### Values of work function, energy above the bulk and density of states near the Fermi level for sheets that contain sulfur

In the following table, 6 sheets that contain sulfur are compared by their work function, energy above the bulk and density of states near the Fermi level, as calculated with r2SCAN+D3(BJ) in GPAW 26.7.0.

```
crystal            form  work function (eV)  energy above the bulk (J/m²)  DOS within 0.2 eV of the Fermi level (states/eV per atom)
ReWS4      single layer                4.41                          0.49                                                        0.5
ReWMo2S8       2 layers                4.23                          0.46                                                        0.4
HfTaTe2S2      2 layers                4.68                          0.42                                                        0.5
TaWMoS6        2 layers                5.93                          0.50                                                        0.3
NbSnS4     single layer                5.70                          0.36                                                        0.4
Nb2PdS6        2 layers                5.71                          0.46                                                        0.1
```

Among these crystals, TaWMoS6 shows the highest energy above the bulk (0.50 J/m²), while NbSnS4 shows the lowest (0.36 J/m²). For the crystals listed, the density of states near the Fermi level varies without any clear dependence on the energy above the bulk.